# Overview of degree of spin polarisation near the Fermi level and net spin moment per atom for crystals of space group R-3m

This page gives calculated degree of spin polarisation near the Fermi level and net spin moment per atom for 11 crystals of space group R-3m. The calculations were done in FLEUR MaX-R8.1 at the PW91 level. The structures used here come from an earlier relaxation with PBEsol. The mean atomic mass in the table comes straight from the formula, not from the calculations.

| crystal | mean atomic mass (u) | degree of spin polarisation (%) | net moment per atom (μB) |
|---|---|---|---|
| ErTlSe2 | 132.40 | 96 | 0.71 |
| FePt | 125.46 | 49 | 1.56 |
| Fe2NiPt | 91.37 | 61 | 1.59 |
| Fe3Mo3Sn2 | 86.60 | 21 | 0.66 |
| In2Fe3Mo3 | 85.63 | 2 | 0.54 |
| Ga2Fe3Mo3 | 74.35 | 21 | 0.36 |
| Fe2NiRu | 67.86 | 21 | 1.19 |
| FeCu | 59.70 | 40 | 1.16 |
| FeNi | 57.27 | 48 | 1.57 |
| Mn3ZnO4 | 36.77 | 57 | 1.77 |
| Mn3CuO4 | 36.54 | 54 | 1.66 |

On the whole, the net spin moment per atom and the degree of spin polarisation near the Fermi level go up together: a larger net spin moment per atom tends to come with a higher degree of spin polarisation near the Fermi level. The trend breaks for FeNi and ErTlSe2. FeNi has a net spin moment per atom of 1.57 μB and ErTlSe2 one of 0.71 μB, yet the degree of spin polarisation near the Fermi level is 48 % for FeNi and 96 % for ErTlSe2, so lower for FeNi. Looking at the 3 crystals that contain molybdenum, their degree of spin polarisation near the Fermi level averages 15 %. The other crystals average 53 %. The highest degree of spin polarisation near the Fermi level in the table belongs to ErTlSe2 (96 %), the lowest degree of spin polarisation near the Fermi level to In2Fe3Mo3 (2 %).